Point defects in crystals that contain indium, calculated maximum shift of a host atom, outward shift of the neighbours and gap between filled and empty levels

This table holds calculated values of the maximum shift of a host atom, outward shift of the neighbours and gap between filled and empty levels for 6 point defects in crystals that contain indium. All calculations used PBEsol and were run in the unnamed code.

<table>
<tr><th>crystal</th><th>crystal structure</th><th>defect</th><th>max. shift of a host atom (Å)</th><th>mean outward shift of neighbours (Å)</th><th>gap between filled and empty levels (eV)</th></tr>
<tr><td>In3AsP2</td><td>Imm2</td><td>As-on-P antisite, cell of 30 atoms</td><td>0.1</td><td>0.06</td><td>0.20</td></tr>
<tr><td>Sc6InN7</td><td>C2/m</td><td>In-on-Sc antisite (site 3 of 3), cell of 28 atoms</td><td>0.1</td><td>0.06</td><td>0.68</td></tr>
<tr><td>GaInCu2O4</td><td>P-3m1</td><td>Ga-on-Cu antisite, cell of 32 atoms</td><td>0.1</td><td>0.03</td><td>0.21</td></tr>
<tr><td>AlGa3In3Sb7</td><td>R3m</td><td>In-on-Ga antisite (site 2 of 3), cell of 42 atoms</td><td>0.2</td><td>0.13</td><td>0.00</td></tr>
<tr><td>GaInAs2</td><td>P-4m2</td><td>In vacancy (site 1 of 2), cell of 23 atoms</td><td>0.5</td><td>-0.49</td><td>0.00</td></tr>
<tr><td>Ga2In4As3P3</td><td>Cm</td><td>As vacancy (next to 3 Ga and 1 In), cell of 35 atoms</td><td>1.0</td><td>-0.17</td><td>0.00</td></tr>
</table>

As a rule, the gap between filled and empty levels tends to be smaller where the maximum shift of a host atom is larger. The 3 crystals that contain arsenic have a mean gap between filled and empty levels of 0.07 eV, the others one of 0.30 eV.